The table lists distance to the site's neighbours and maximum atomic spin moment for 9 point defects in crystals that contain selenium. All values were calculated with r2SCAN in the unnamed plane-wave code.

```
crystal      crystal structure                             defect  mean distance to neighbours (Å)  max. spin moment of an atom (μB)
MnGa2Se4                   I-4         Al-doped, cell of 35 atoms                           2.4242                             4.329
Ge2Se3S                     C2                           16.7% As                           2.4355                             0.336
Cu2ZnSnSe4                 I-4          W-doped, cell of 40 atoms                           2.4404                             1.248
Rh3Se8                     R-3         Ni-doped, cell of 33 atoms                           2.5108                             1.121
CdSe                  wurtzite                           12.5% Ti                           2.5952                             1.569
ZnAlInSe4                  I-4         Cl-doped, cell of 35 atoms                           2.6287                             0.200
In2Se3                       –  As-doped, sheet, cell of 30 atoms                           2.7034                             0.332
MgSe                 rock salt         Bi-doped, cell of 54 atoms                           2.8815                             0.317
Mg2Cd2Te3Se                 C2         Bi-doped, cell of 32 atoms                           3.1035                             0.301
```

A larger maximum atomic spin moment goes with a smaller distance to the site's neighbours in most cases here. Not every pair fits. For CdSe with 12.5% Ti the maximum atomic spin moment is 1.569 μB, for Ge2Se3S with 16.7% As it is 0.336 μB, so CdSe with 12.5% Ti has the larger maximum atomic spin moment. Its distance to the site's neighbours, 2.5952 Å, is still larger than that of Ge2Se3S with 16.7% As, 2.4355 Å. The maximum atomic spin moment is largest for Al-doped MnGa2Se4 (4.329 μB) and smallest for Cl-doped ZnAlInSe4 (0.200 μB).